Table of shear modulus, mean nearest-neighbour distance and density for crystals of space group P1

The shear modulus, mean nearest-neighbour distance and density of 6 crystals of space group P1 are tabulated below. I obtained them from calculations with SevenNet-l3i5, carried out in SevenNet. The mean atomic mass in the table is not a calculated result. It follows directly from the chemical formula.

\begin{tabular}{lrrrr}
\hline
crystal & mean atomic mass (u) & shear modulus (GPa) & mean nearest-neighbour distance (Å) & density (g/cm³) \\
\hline
Ti2TaVO8 & 38 & 72.3 & 1.931 & 5.644 \\
MgZn2CdO4 & 41 & 33.6 & 2.019 & 5.130 \\
Zr3HfO8 & 48 & 83.1 & 2.103 & 6.634 \\
Ni4SbAsP2S4 & 52 & 37.2 & 2.262 & 5.630 \\
Ca4Zr4S11O & 45 & 30.6 & 2.514 & 3.398 \\
CsRbLu2Se4 & 111 & 20.5 & 3.009 & 5.921 \\
\hline
\end{tabular}

I see a tendency for the mean nearest-neighbour distance to run against the shear modulus: where the shear modulus is higher, the mean nearest-neighbour distance is mostly smaller. One exception is Zr3HfO8: its shear modulus is higher than that of Ti2TaVO8 (83.1 GPa against 72.3 GPa), yet its mean nearest-neighbour distance is larger (2.103 Å against 1.931 Å). Of all entries, Zr3HfO8 shows the highest shear modulus (83.1 GPa), while CsRbLu2Se4 shows the lowest shear modulus (20.5 GPa).